Band gap and mean nearest-neighbour distance of crystals that contain gallium

Using the unnamed code at the r2SCAN level, we obtained the band gap and mean nearest-neighbour distance of 12 crystals that contain gallium, as listed below.

```json
[
  {"crystal": "GaRe3", "structure": "Pm-3n", "band gap (eV)": 0.0, "mean nearest-neighbour distance (Å)": 2.515},
  {"crystal": "YGa3N4", "structure": "Cmmm", "band gap (eV)": 0.0, "mean nearest-neighbour distance (Å)": 2.128},
  {"crystal": "Ga2SbN", "structure": "P3m1", "band gap (eV)": 0.0, "mean nearest-neighbour distance (Å)": 2.265},
  {"crystal": "GaCd4Ni5", "structure": "P4/m", "band gap (eV)": 0.0, "mean nearest-neighbour distance (Å)": 2.545},
  {"crystal": "GaAuSe2", "structure": "I-42d", "band gap (eV)": 0.0, "mean nearest-neighbour distance (Å)": 2.479},
  {"crystal": "AlGaIn2As2P2", "structure": "Fmm2", "band gap (eV)": 1.2, "mean nearest-neighbour distance (Å)": 2.457},
  {"crystal": "Ga3InN4", "structure": "P6_3mc", "band gap (eV)": 1.5, "mean nearest-neighbour distance (Å)": 1.975},
  {"crystal": "AlGaInP3", "structure": "P1", "band gap (eV)": 1.8, "mean nearest-neighbour distance (Å)": 2.390},
  {"crystal": "AlGaCu2O4", "structure": "P2/m", "band gap (eV)": 1.8, "mean nearest-neighbour distance (Å)": 1.876},
  {"crystal": "Al2GaInN4", "structure": "Aem2", "band gap (eV)": 2.0, "mean nearest-neighbour distance (Å)": 1.926},
  {"crystal": "LiGaO2", "structure": "P6_3/mmc", "band gap (eV)": 3.4, "mean nearest-neighbour distance (Å)": 1.820},
  {"crystal": "AlGaGeO5", "structure": "Pc", "band gap (eV)": 3.8, "mean nearest-neighbour distance (Å)": 1.788}
]
```

GaCd4Ni5 shows the largest mean nearest-neighbour distance in the set, 2.545 Å, and AlGaGeO5 the smallest, 1.788 Å. A larger mean nearest-neighbour distance mostly goes together with a smaller band gap. Exceptions do occur. AlGaIn2As2P2 has a larger mean nearest-neighbour distance than YGa3N4 (2.457 Å against 2.128 Å), yet its band gap is larger (1.2 eV against 0.0 eV).

Whether each of these crystals can actually be made is not established by such calculations. Some are known only on paper.